### Calculated minimum optical phonon frequency, density and maximum zone-centre phonon frequency without LO shift of crystals that contain silicon

We calculate the minimum optical phonon frequency, density and maximum zone-centre phonon frequency without LO shift of 7 crystals that contain silicon with optB88-vdW, using CP2K 2026.2, and collect the results in the table below.

| crystal | min. optical phonon at Γ (cm⁻¹) | density (g/cm³) | max. phonon at Γ, no LO shift (cm⁻¹) |
|---|---|---|---|
| SiS2 (CdI2 type) | 229 | 2.772 | 557.4 |
| RuSi2 (fluorite) | 226 | 5.601 | 241.2 |
| HfSiC2 (R3m) | 142 | 7.296 | 766.0 |
| HfSiGe (Fdd2) | 103 | 8.867 | 317.2 |
| HfSi (Cmmm) | 98 | 9.557 | 313.0 |
| HfSiS (P4/nmm) | 88 | 7.891 | 335.2 |
| LuNi2Si2 (I4/mmm) | 69 | 7.949 | 421.5 |

HfSi has the highest density in the table, 9.557 g/cm³, and SiS2 has the lowest, 2.772 g/cm³. In general, a higher minimum optical phonon frequency goes with a lower density in this table. Compare HfSiGe and HfSiS: the minimum optical phonon frequency is 103 cm⁻¹ for HfSiGe and 88 cm⁻¹ for HfSiS, while the density is 8.867 g/cm³ and 7.891 g/cm³. So HfSiGe has the higher minimum optical phonon frequency but a higher density. Another exception appears for HfSi and LuNi2Si2. The minimum optical phonon frequency of HfSi is higher than that of LuNi2Si2, at 98 cm⁻¹ versus 69 cm⁻¹, but HfSi has a higher density: 9.557 g/cm³ compared with 7.949 g/cm³. The minimum optical phonon frequency is 229 cm⁻¹ for SiS2 and 226 cm⁻¹ for RuSi2, almost equal. The density, however, is 2.772 g/cm³ for SiS2 and 5.601 g/cm³ for RuSi2. The mean density is 8.403 g/cm³ for the 4 crystals that contain hafnium and 5.441 g/cm³ for the rest.